The following table gives the elastic constant C12, elastic constant C44, density and Young's modulus for 15 crystals that contain zirconium. These values come from rigid-ion Morse calculations carried out in LAMMPS 22 Jul 2025.

| crystal | C12 (GPa) | C44 (GPa) | density (g/cm³) | Young's modulus (GPa) |
|---|---|---|---|---|
| Zr3GeO8 (R-3m) | 191.7 | 233.9 | 6.226 | 339.01 |
| BaZrO3 (cubic perovskite) | 82.8 | 82.8 | 6.215 | 262.30 |
| ZrO2 (fluorite) | 118.1 | 111.0 | 6.196 | 412.13 |
| Ba7CaZr8O24 (Pm-3m) | 82.4 | 79.3 | 5.982 | 257.69 |
| Zr2FeCuO6 (R3) | 110.8 | 63.6 | 5.815 | 188.72 |
| BaSrZr2O6 (I-42m) | 99.6 | 77.8 | 5.757 | 243.23 |
| ZrMn2SnO6 (R3) | 106.0 | 106.5 | 5.713 | 231.75 |
| BaCaZr2O6 (P4/mmm) | 77.3 | 65.7 | 5.259 | 248.34 |
| Sr2ZrTiO6 (P4/mmm) | 117.4 | 90.8 | 5.157 | 246.26 |
| Sr3ZrTiO7 (I4mm) | 64.2 | 53.0 | 4.965 | 182.90 |
| ZrO2 (I4_1/amd) | 77.3 | 32.2 | 4.787 | 185.90 |
| Sr6ZrO8 (Fm-3m) | 36.3 | 34.1 | 4.655 | 101.80 |
| Sc4Zr2TiO12 (R-3) | 160.5 | 127.3 | 4.505 | 281.99 |
| Mg4ZrSnO8 (F-43m) | 143.7 | 83.2 | 4.323 | 92.25 |
| Sc4ZrTi2O12 (R-3) | 160.4 | 128.1 | 4.281 | 282.76 |

Values of the elastic constant C44 lie between 32.2 GPa, for ZrO2 (I4_1/amd), and 233.9 GPa, for Zr3GeO8. Where the elastic constant C44 is higher, the elastic constant C12 is usually higher too. BaZrO3 departs from this trend. Its elastic constant C44 is higher than that of Zr2FeCuO6 (82.8 GPa against 63.6 GPa), yet its elastic constant C12 is lower (82.8 GPa against 110.8 GPa). The comparison of ZrMn2SnO6 with Mg4ZrSnO8 gives another counterexample. Of the two, ZrMn2SnO6 has the higher elastic constant C44, 106.5 GPa against 83.2 GPa. Its elastic constant C12, however, is lower than that of Mg4ZrSnO8, 106.0 GPa against 143.7 GPa.